For 13 crystals that contain tellurium, we calculated the formation energy, density, volume per atom and minimum direct gap with PBEsol, using VASP 6.6.1. The results are collected in the table below.

| crystal | structure | formation energy (eV/atom) | density (g/cm³) | volume per atom (Å³) | minimum direct gap (eV) |
|---|---|---|---|---|---|
| Pb5Te3S2 | I4/mmm | −0.3944 | 8.067 | 30.5 | 0.3 |
| GaAgTe2 | I-42d | −0.2268 | 6.025 | 29.8 | 0.3 |
| BaSrGa4Te8 | C2 | −0.7252 | 5.527 | 32.7 | 0.6 |
| KCuTe | P6_3/mmc | −0.5560 | 4.556 | 28.0 | 0.7 |
| Zn2GaCuTe4 | I-42m | −0.3157 | 5.872 | 27.4 | 0.7 |
| VCu3Te4 | P-43m | −0.2036 | 6.386 | 24.4 | 0.9 |
| In2Te3 | I4_1md | −0.2254 | 5.003 | 40.7 | 1.2 |
| Na2YTe2F | Cmmm | −1.6507 | 4.066 | 27.8 | 1.2 |
| SrZrTeO2 | P4/mmm | −2.2461 | 5.391 | 20.8 | 1.8 |
| Mg5TeS4 | I-4m2 | −1.2675 | 2.568 | 24.4 | 1.9 |
| Tl2TeO3 | C2/m | −0.8846 | 7.726 | 20.9 | 2.3 |
| Mg6TeSeO12 | R-3 | −2.1427 | 4.217 | 10.7 | 2.8 |
| Nb2Te2O9 | Fdd2 | −1.9528 | 5.359 | 13.9 | 3.0 |

Taking only the 4 crystals that contain oxygen, the mean minimum direct gap comes to 2.5 eV. Over all other entries it is 0.9 eV. The volume per atom and the minimum direct gap broadly move in opposite directions: a larger volume per atom usually goes with a smaller minimum direct gap. An example that departs from the trend is In2Te3. Its volume per atom of 40.7 Å³ lies above the 29.8 Å³ of GaAgTe2, yet its minimum direct gap is larger: 1.2 eV against 0.3 eV.